Calculations with LDA+U in VASP were carried out for 6 crystals of four elements. The table gives the resulting band gap and effective hole mass. All calculations were performed on structures that had been relaxed beforehand with PBE. The mean atomic mass listed in the table is not a result of the calculations but follows directly from the chemical formula. It should be borne in mind that these calculations do not show whether every crystal listed can be made. Some are known only as hypothetical structures.

| crystal | structure | band gap (eV) | mean atomic mass (u) | hole mass (mₑ) |
|---|---|---|---|---|
| KCuTe2H2 | Pm | 1.0 | 60 | 0.464 |
| Na2MgMn3O8 | R-3m | 1.2 | 26 | 3.063 |
| TaNbV2O10 | Amm2 | 1.6 | 38 | 1.776 |
| KNaTe2H2 | Pm | 1.9 | 53 | 0.578 |
| KLiTe2H2 | Pm | 2.1 | 51 | 0.737 |
| Sr2TiSnO6 | Amm2 | 2.3 | 44 | 1.158 |

The ranking by effective hole mass is the exact inverse of the ranking by mean atomic mass for every crystal in the table. Dividing the table into the 3 crystals that contain potassium and the remainder gives mean effective hole masses of 0.593 mₑ and 1.999 mₑ, respectively. The largest effective hole mass in the table belongs to Na2MgMn3O8 (3.063 mₑ), the smallest to KCuTe2H2 (0.464 mₑ).